The net spin moments per atom of crystals of four elements

This table collects calculated values of net spin moments per atom for 7 crystals of four elements. The calculations used PBE as implemented in VASP. Unlike the other columns, the mean atomic mass requires no calculation beyond the formula.

```
crystal                mean atomic mass (u)  net moment per atom (μB)
SrNi2AuGe (P4/nmm)                     94.9                     0.000
Zr9In14CoNi6 (Fm-3m)                   94.7                     0.003
HfNi6Si2Ge4 (P6/mmm)                   67.5                     0.000
Li8MgMn3Ir4 (P-42m)                    63.3                     0.215
Sc2Mn12GaGe11 (P-6m2)                  62.2                     0.886
Ba2CoH6O6 (P2_1/c)                     29.0                     0.200
K2NaMnF6 (I4/mmm)                      27.0                     0.400
```

Li8MgMn3Ir4 and Sc2Mn12GaGe11 have nearly the same mean atomic mass, 63.3 u and 62.2 u. Their net spin moments per atom differ clearly, at 0.215 μB and 0.886 μB. Crystals with a higher mean atomic mass tend to have a smaller net spin moment per atom. The tendency does not hold for Zr9In14CoNi6 and HfNi6Si2Ge4. Although the mean atomic mass is higher for Zr9In14CoNi6, at 94.7 u compared with 67.5 u, its net spin moment per atom of 0.003 μB is larger than the 0.000 μB of HfNi6Si2Ge4. A mean net spin moment per atom of 0.500 μB holds for the 3 crystals that contain manganese. The rest have a mean of 0.051 μB.